Volume per atom and density of crystals of space group P3m1 that contain nitrogen

Take 11 crystals of space group P3m1 that contain nitrogen. Their volume per atom and density were worked out with PET-OMAD-S in UPET, and that is what the table shows. We didn't calculate the mean atomic mass. You can read it off the chemical formula.

```
crystal	volume per atom (Å³)	density (g/cm³)	mean atomic mass (u)
AlGa2As2N	18.6	4.91	55
AlInAsN	18.7	5.11	58
Ga3InB2N6	10.2	5.86	36
B8P7N	10.8	3.06	20
AlGaSbN	17.5	5.50	58
YSc3Al2N6	10.7	4.68	30
Ga2InBi3N6	16.1	8.29	80
Y3Sc2GaN6	12.4	5.70	43
Ta2CN	13.3	12.06	97
B3SbAs2N2	12.8	5.40	42
Al3In3Sb2N4	17.8	5.62	60
```

The density and the mean atomic mass go the same way on the whole, in that the higher the one, the higher the other, as a rule rather than without fail. An exception is Ga3InB2N6: its density is higher than that of AlInAsN (5.86 g/cm³ against 5.11 g/cm³), yet its mean atomic mass is lower (36 u against 58 u). AlInAsN is less dense than Ga3InB2N6 even though its atoms are heavier, and the reason is that they take up more room, with a volume per atom of 18.7 Å³ against 10.2 Å³. Of all the crystals here, the density is highest for Ta2CN (12.06 g/cm³) and lowest for B8P7N (3.06 g/cm³).